SIESTA was used to calculate maximum atomic spin moments at the LDA level for 10 crystals that contain cobalt, and the table reports the values obtained. Atomic positions and cell parameters were taken from a preceding r2SCAN relaxation. Unlike the other quantities, the mean atomic mass requires no calculation of the crystal. It is fixed by the formula.

| crystal | structure | max. spin moment of an atom (μB) | mean atomic mass (u) |
|---|---|---|---|
| Ca2Co2O5 | Pbam | 1.7 | 31 |
| BaCoF4 | Cmc2_1 | 2.6 | 45 |
| BaCo2O3 | Cmmm | 1.4 | 51 |
| Zr2CoNi3Si4 | C222 | 0.4 | 53 |
| CoCu3 | P6_3/mmc | 1.3 | 62 |
| NbCo6Mo | P4/mmm | 0.8 | 68 |
| Co3NiCu8Ag4 | P3m1 | 1.6 | 73 |
| CoRuMo2 | P3m1 | 0.7 | 88 |
| Co2Cu2AgAuSn2 | Pmmm | 0.6 | 98 |
| Ga4CoIr3 | Im-3m | 0.0 | 114 |

The largest value of maximum atomic spin moment is found for BaCoF4, the smallest for Ga4CoIr3. The two values are 2.6 μB and 0.0 μB. A larger maximum atomic spin moment is mostly accompanied by a lower mean atomic mass. Compare Co3NiCu8Ag4 (maximum atomic spin moment 1.6 μB, mean atomic mass 73 u) with Zr2CoNi3Si4 (maximum atomic spin moment 0.4 μB, mean atomic mass 53 u). Here the crystal with the larger maximum atomic spin moment has the higher mean atomic mass.